**Crystals that contain silver with their computed density and maximum zone-centre phonon frequency without LO shift**

Listed are 11 crystals that contain silver together with their density and maximum zone-centre phonon frequency without LO shift. The numbers come from calculations with EAM, run in LAMMPS.

| crystal | density (g/cm³) | max. phonon at Γ, no LO shift (cm⁻¹) |
|---|---|---|
| CoAg2Pb (Heusler) | 10.6 | 134.92 |
| AgAu2Pt (P-6m2) | 17.5 | 140.87 |
| Ag2Pt3 (C2/m) | 17.6 | 198.26 |
| AgW4 (I4/mmm) | 17.1 | 199.05 |
| Cu2AgAu (Pmm2) | 12.2 | 209.61 |
| NiCu2Ag (F-43m) | 9.0 | 213.31 |
| FeAg (P4/mmm) | 9.1 | 221.94 |
| MgAg (CsCl type) | 5.6 | 236.23 |
| Fe2Co3Ag3 (P4mm) | 9.3 | 264.25 |
| CuAg2 (I4/mcm) | 9.7 | 284.76 |
| Co6NiAg (P-6m2) | 9.0 | 293.53 |

The highest density in the table belongs to Ag2Pt3, at 17.6 g/cm³. At the other end, MgAg has the lowest density, at 5.6 g/cm³. Looking down the table, you will see that a lower density mostly comes with a higher maximum zone-centre phonon frequency without LO shift, although not in every case.

There are exceptions, CuAg2 among them. Its maximum zone-centre phonon frequency without LO shift (284.76 cm⁻¹) is higher than that of NiCu2Ag (213.31 cm⁻¹), while its density (9.7 g/cm³) is higher than that of NiCu2Ag (9.0 g/cm³). The same kind of exception appears for Ag2Pt3 and CoAg2Pb. The maximum zone-centre phonon frequency without LO shift of Ag2Pt3 is higher (198.26 cm⁻¹ against 134.92 cm⁻¹ for CoAg2Pb), and still its density is higher, with 17.6 g/cm³ compared with 10.6 g/cm³.